### Crystals of space group Cm: formation energy, density and volume per atom

The table below lists the formation energy, density and volume per atom of 9 crystals of space group Cm. All values were calculated with PBEsol in CP2K.

| crystal | formation energy (eV/atom) | density (g/cm³) | volume per atom (Å³) |
|---|---|---|---|
| HfSiCN | -0.64 | 8.9 | 10.9 |
| GaIn3O6 | -1.55 | 6.7 | 12.7 |
| TaNb3Al8 | -0.31 | 5.8 | 16.1 |
| Al8In2SbAs4P5 | -0.39 | 3.6 | 23.6 |
| Si5Ge3Sn2 | 0.09 | 4.1 | 24.0 |
| Al2GaSbAs2 | -0.25 | 4.3 | 25.4 |
| Cd2Hg2SeS3 | -0.40 | 6.3 | 26.5 |
| Pt2SnPb7 | -0.10 | 11.6 | 28.1 |
| Sb4Te3Se2S | 0.03 | 6.2 | 28.5 |

A larger volume per atom usually goes together with a higher formation energy in this table. Cd2Hg2SeS3 and TaNb3Al8 run against this tendency. Cd2Hg2SeS3 has the larger volume per atom (26.5 Å³ against 16.1 Å³), yet its formation energy is lower (-0.40 eV/atom against -0.31 eV/atom). The tendency is broken once more by Pt2SnPb7 in comparison with Si5Ge3Sn2. Of the two, Pt2SnPb7 shows the larger volume per atom, 28.1 Å³ as opposed to 24.0 Å³. Its formation energy of -0.10 eV/atom is lower than that of Si5Ge3Sn2, which is 0.09 eV/atom. The formation energy ranges from -1.55 eV/atom for GaIn3O6 to 0.09 eV/atom for Si5Ge3Sn2.